Crystals of space group P6/mmm that contain silicon: computed density of states near the Fermi level, Fermi velocity and volume per atom

The table below lists the density of states near the Fermi level, Fermi velocity and volume per atom of 6 crystals of space group P6/mmm that contain silicon, calculated with PBEsol in VASP.

```
crystal  DOS within 0.2 eV of the Fermi level (states/eV per atom)  mean Fermi velocity (×10⁵ m/s)  volume per atom (Å³)
NbSi2                                                        0.502                           7.632                14.436
HfSi2                                                        0.531                           7.491                15.972
CaSi2                                                        0.523                           6.624                19.797
LaSi2                                                        0.697                           5.872                20.930
SiSb                                                         0.485                          13.473                22.083
SrSi2                                                        0.569                           6.196                22.110
```

The highest density of states near the Fermi level in the table is found for LaSi2 (0.697 states/eV per atom), and the lowest density of states near the Fermi level for SiSb (0.485 states/eV per atom). A higher Fermi velocity mostly goes together with a lower density of states near the Fermi level in this table. An exception is found for HfSi2 and CaSi2: HfSi2 has the higher Fermi velocity of the two (7.491 ×10⁵ m/s against 6.624 ×10⁵ m/s), yet its density of states near the Fermi level is higher (0.531 states/eV per atom against 0.523 states/eV per atom).